### Calculated Young's modulus and Poisson's ratio across crystals that contain oxygen

The table lists the Young's modulus and Poisson's ratio of 7 crystals that contain oxygen, which we calculate with SOGGA in VASP.

| crystal | structure | Young's modulus (GPa) | Poisson's ratio |
|---|---|---|---|
| W2S5O | I4/mmm | 119.2 | 0.334 |
| Hf2SiGeO8 | I-4m2 | 262.4 | 0.308 |
| TeSeO6 | R-3 | 259.3 | 0.125 |
| Y3AlO6 | R3 | 183.5 | 0.301 |
| YAl3O6 | R3 | 273.9 | 0.271 |
| ZrHfSiGeO8 | I-4m2 | 252.0 | 0.309 |
| LaLuO3 | P-6m2 | 106.3 | 0.340 |

The Poisson's ratio reaches its maximum for LaLuO3 (0.340) and its minimum for TeSeO6 (0.125). Crystals with a higher Young's modulus mostly have a lower Poisson's ratio. One exception involves Hf2SiGeO8 and TeSeO6. The Young's modulus of Hf2SiGeO8 is higher (262.4 GPa against 259.3 GPa), but its Poisson's ratio is higher (0.308 against 0.125). A Young's modulus of 262.4 GPa for Hf2SiGeO8 and 259.3 GPa for TeSeO6 puts the two close together, but the Poisson's ratio sets them apart: 0.308 against 0.125.